### Crystals of space group R3m, calculated minimum direct gaps

This table holds calculated minimum direct gaps of 11 crystals of space group R3m. Method: HSEsol, program: the unnamed code. Structures had been relaxed with PBE+D3(BJ) before these calculations. Unlike the other columns, mean atomic mass needs no calculation beyond the formula.

```json
[
  {"crystal": "InS", "mean atomic mass (u)": 73.44, "minimum direct gap (eV)": 1.4},
  {"crystal": "Zn2PBr", "mean atomic mass (u)": 60.41, "minimum direct gap (eV)": 0.7},
  {"crystal": "MoS2", "mean atomic mass (u)": 53.36, "minimum direct gap (eV)": 2.3},
  {"crystal": "InSe", "mean atomic mass (u)": 96.90, "minimum direct gap (eV)": 0.9},
  {"crystal": "WTeS", "mean atomic mass (u)": 114.50, "minimum direct gap (eV)": 2.0},
  {"crystal": "WS2", "mean atomic mass (u)": 82.65, "minimum direct gap (eV)": 2.5},
  {"crystal": "Zn2AsBr", "mean atomic mass (u)": 71.40, "minimum direct gap (eV)": 0.3},
  {"crystal": "Sb2Te2S", "mean atomic mass (u)": 106.16, "minimum direct gap (eV)": 0.7},
  {"crystal": "MoTeS", "mean atomic mass (u)": 85.20, "minimum direct gap (eV)": 1.8},
  {"crystal": "InSb3Se6", "mean atomic mass (u)": 95.39, "minimum direct gap (eV)": 0.3},
  {"crystal": "InTe", "mean atomic mass (u)": 121.21, "minimum direct gap (eV)": 0.8}
]
```

The mean atomic mass does not follow the minimum direct gap in any clear way here. InS 1.4 eV, InSe 0.9 eV, InTe 0.8 eV: only one element changes, down the group, and the minimum direct gap drops with each step. The 6 crystals that contain sulfur have a mean minimum direct gap of 1.8 eV, the others one of 0.6 eV.